## Volume per atom and density of crystals of space group Imm2

The table lists the volume per atom and density of 7 crystals of space group Imm2. All values were calculated with PBEsol in the unnamed plane-wave code.

```
crystal  volume per atom (Å³)  density (g/cm³)
V4GeS8                  16.57              4.1
PbTe2                   34.66              7.4
MoBi                    30.08              8.4
HgSb                    32.81              8.2
GaSb                    28.53              5.6
LiTi2O4                  9.79              4.0
TaTe                    30.28              8.5
```

Crystals with a larger volume per atom mostly have a higher density. Compare PbTe2 and MoBi. PbTe2 has a larger volume per atom, 34.66 Å³ against 30.08 Å³. Yet its density is lower, 7.4 g/cm³ against 8.4 g/cm³. Density is the mean atomic mass divided by the volume per atom. With mass in u and volume in Å³, multiply by 1.6605 to get g/cm³. The volume per atom is largest for PbTe2 (34.66 Å³) and smallest for LiTi2O4 (9.79 Å³).